Using LAMMPS 22 Jul 2025 with EAM, the density, volume per atom and elastic constant C33 were calculated for 11 crystals that contain aluminium, and the table below gives the values.

| crystal | density (g/cm³) | volume per atom (Å³) | C33 (GPa) |
|---|---|---|---|
| MgAlAu2 (P6_3/mmc) | 9.6 | 19.297 | 150.7 |
| TiAl2Ag (R3m) | 5.1 | 17.139 | 118.8 |
| Al3Ag (I4/mmm) | 4.7 | 16.715 | 122.2 |
| Al4NiPt (I422) | 6.2 | 16.078 | 125.1 |
| Al5Ni (P4/mmm) | 3.4 | 15.777 | 93.8 |
| Al2Cu2Au3Pd2 (P3m1) | 11.7 | 15.592 | 175.6 |
| Al4Pt (I4/m) | 6.5 | 15.479 | 190.1 |
| AlPd7 (I4/mmm) | 10.7 | 14.941 | 202.8 |
| Al4CuPt3 (R3) | 10.6 | 14.888 | 157.6 |
| AlFeCo2 (P4/mmm) | 6.8 | 12.216 | 165.5 |
| AlFeNi6 (P4/mmm) | 7.9 | 11.482 | 185.7 |

Among these crystals, the highest elastic constant C33 belongs to AlPd7 (202.8 GPa) and the lowest elastic constant C33 to Al5Ni (93.8 GPa). A tendency can be seen for the elastic constant C33 to be higher in crystals whose density is higher. Compared with Al4Pt, Al4CuPt3 has the higher density (10.6 g/cm³ against 6.5 g/cm³). Even so, its elastic constant C33 is lower: 157.6 GPa against 190.1 GPa. In the comparison of MgAlAu2 with AlFeCo2, the tendency is broken once more. Here MgAlAu2 has the higher density of the two, at 9.6 g/cm³ against 6.8 g/cm³, whereas its elastic constant C33 of 150.7 GPa is lower than the 165.5 GPa of AlFeCo2. For AlPd7, the density is 10.7 g/cm³ and the elastic constant C33 is 202.8 GPa. For Al4CuPt3, the density is nearly the same at 10.6 g/cm³, while the elastic constant C33 is clearly different at 157.6 GPa.